Calculated shear modulus and band gap of crystals of four elements

Listed are 10 crystals of four elements with their shear modulus and band gap, as calculated by PBEsol in GPAW. It should be kept in mind that some of these crystals are known only from calculations. Whether all of them can be made is not shown here.

| crystal | structure | shear modulus (GPa) | band gap (eV) |
|---|---|---|---|
| RbKGeF6 | P3m1 | 11 | 6.0 |
| Cs2NaSbCl6 | Fm-3m | 11 | 3.0 |
| Rb3KNa4Te4 | P-43m | 2 | 1.9 |
| Al4CN2O | I-42m | 97 | 1.9 |
| ScCdPS | R3m | 12 | 1.8 |
| K4NiPdAs4 | C2/m | 13 | 0.2 |
| Al2GaInSe6 | R3 | 31 | 0.2 |
| HfInFeCo | F-43m | 101 | 0.0 |
| TiAlWC | P-3m1 | 123 | 0.0 |
| Cd2HgTe2S | P3m1 | 14 | 0.0 |

On the whole, the shear modulus is lower where the band gap is larger, although the tendency is not strict. One departure from this is found for Al4CN2O compared with K4NiPdAs4. The band gap is larger for Al4CN2O (1.9 eV against 0.2 eV), but the shear modulus is higher (97 GPa against 13 GPa). If the table is divided, the 3 crystals that contain aluminium give a mean shear modulus of 84 GPa, and the others give 23 GPa. The shear modulus is highest for TiAlWC, with 123 GPa, and lowest for Rb3KNa4Te4, with 2 GPa.